Calculations with PBEsol in GPAW have given us the maximum gap near the Fermi level and change in volume per atom of 8 point defects in crystals that contain carbon, which are set out in the table below.

```
crystal,crystal structure,defect,max. gap near the Fermi level (eV),change in volume (%)
Si2PbC3,P3m1,5.56% B,0.63,0.706
Si7Ge6C,R3,"Al-doped, cell of 28 atoms",0.36,0.642
Al2CS,R3m,"As-doped, cell of 28 atoms",1.00,1.268
SiC3,P3m1,"As-doped, cell of 36 atoms",0.82,0.508
Si4SnC5,P3m1,"Bi-doped, cell of 40 atoms",0.61,1.063
SiGe5C6,P31m,"P-doped, cell of 36 atoms",1.95,3.324
SiGeSn2C4,P-4m2,"In-doped, cell of 32 atoms",1.04,0.129
VGaC2,R3m,"Ti-doped, cell of 28 atoms",0.65,0.950
```

Of all the entries, P-doped SiGe5C6 shows the largest change in volume per atom, namely 3.324 %, and In-doped SiGeSn2C4 the smallest, namely 0.129 %. We see no clear relation between the maximum gap near the Fermi level and the change in volume per atom in this table.